This table collects calculated densities of states near the Fermi level for 15 crystals of space group Pm that contain silicon, obtained with LDA in GPAW. All crystal structures had previously been relaxed using PBE. The mean atomic mass is fixed by the formula of each crystal.

| crystal | DOS within 0.2 eV of the Fermi level (states/eV per atom) | mean atomic mass (u) |
|---|---|---|
| Si5C3 | 0.14 | 22 |
| Ni4Si3Ge | 0.30 | 49 |
| Ni4SiGe3 | 0.32 | 60 |
| CoNi2IrSi4 | 0.37 | 60 |
| Ni3PtSi4 | 0.31 | 60 |
| CoNi2PtSi4 | 0.29 | 60 |
| Ni3PtSi3Ge | 0.31 | 66 |
| Pd4Si3Ge | 0.29 | 73 |
| Si5Sn2Pb | 0.04 | 73 |
| Ti2PtWSi4 | 0.44 | 73 |
| TiNiPt2Si4 | 0.58 | 76 |
| Pd3PtSi2Ge2 | 0.30 | 89 |
| Ta2PtWSi4 | 0.60 | 107 |
| Pt4Si3Ge | 0.25 | 117 |
| PtIrSiGe | 0.16 | 122 |

In this set, the density of states near the Fermi level does not follow the mean atomic mass in any clear way.